We calculated the mean nearest-neighbour distance and effective electron mass of 12 crystals that contain silicon. The method was PBEsol, and the program was Quantum ESPRESSO.

```
crystal        structure  mean nearest-neighbour distance (Å)  electron mass (mₑ)
CdSiAs2            I-42d                                2.430               0.049
SiSn3O8              R-3                                1.904               0.175
SiGeSn2O8           Pmmm                                1.906               0.222
SiGe         zinc blende                                2.398               0.263
Si3Ge2SnN8            C2                                1.772               0.309
HfSiO4             P-4m2                                1.871               0.343
Mg3ZnSi2O8          R-3m                                1.784               0.358
Y2SiGeO7            C2/m                                1.788               0.480
SiGeSnO6              P2                                1.693               0.495
SiO2                Imma                                1.612               0.620
SiCO4              F-43m                                1.406               0.642
TiSi2GeN4O2           P1                                1.704               1.901
```

In most cases, a crystal with a larger effective electron mass has a smaller mean nearest-neighbour distance. This is a tendency, not a law. SiSn3O8 and SiGe are a counterexample. With 0.263 mₑ against 0.175 mₑ, SiGe has the larger effective electron mass. But its mean nearest-neighbour distance is larger: 2.398 Å, against 1.904 Å for SiSn3O8.